Calculations with UPET at the PET-OMat-S level furnish the bulk modulus, elastic constant C44 and lattice parameter a of the 7 crystals of the Cu3Au type collected in the following table.

```
crystal,bulk modulus (GPa),C44 (GPa),a (Å)
NbIr3,290.3,236.74,3.9290
PdRu3,264.0,188.61,3.8327
TiPt3,228.0,131.12,3.9450
NiAu3,147.1,37.51,4.0132
NbZn3,124.1,89.84,3.9421
FeAg3,98.3,34.21,4.0596
Mg3In,35.7,18.63,4.4863
```

Of the crystals in the table, NbIr3 has the highest bulk modulus, at 290.3 GPa, and Mg3In the lowest, at 35.7 GPa. On the whole, crystals with a higher bulk modulus also have a higher elastic constant C44, though the tendency is not without exceptions. Compare NiAu3 with NbZn3: the bulk modulus is higher for NiAu3 (147.1 GPa, against 124.1 GPa), whereas the elastic constant C44 is lower (37.51 GPa, against 89.84 GPa).